We calculate effective hole mass, minimum direct gap and effective electron mass for 6 crystals that contain hafnium with PBEsol, running GPAW 26.7.0, and list the results below. Before these calculations, another method, r2SCAN, relaxes the crystal structures. The column of mean atomic mass comes from the chemical formula alone.

\begin{tabular}{lrrrr}
\hline
crystal & mean atomic mass (u) & hole mass (mₑ) & minimum direct gap (eV) & electron mass (mₑ) \\
\hline
Hf5SiN8 (F-43m) & 73.76 & 0.7 & 1.00 & 0.25 \\
HfSnS4 (I-4) & 70.91 & 1.2 & 1.54 & 0.59 \\
HfSiC2 (P6\_3mc) & 57.65 & 0.4 & 1.10 & 0.31 \\
Hf3SiO8 (Immm) & 57.63 & 1.8 & 2.51 & 0.77 \\
SrHfAl2O6 (P4/mmm) & 41.61 & 1.8 & 2.72 & 0.55 \\
CaHfAl2O6 (R32) & 36.85 & 0.9 & 3.92 & 0.72 \\
\hline
\end{tabular}

Hf3SiO8 has the largest effective electron mass in the table, at 0.77 mₑ, and Hf5SiN8 the smallest, at 0.25 mₑ. The minimum direct gap and the effective electron mass tend to rise together here: a larger minimum direct gap usually comes with a larger effective electron mass. SrHfAl2O6 and HfSnS4 do not fit the tendency. With the larger minimum direct gap (2.72 eV against 1.54 eV), SrHfAl2O6 still has the smaller effective electron mass (0.55 mₑ against 0.59 mₑ). Averaged over the 3 crystals that contain oxygen, the effective electron mass is 0.68 mₑ, against 0.38 mₑ for the rest.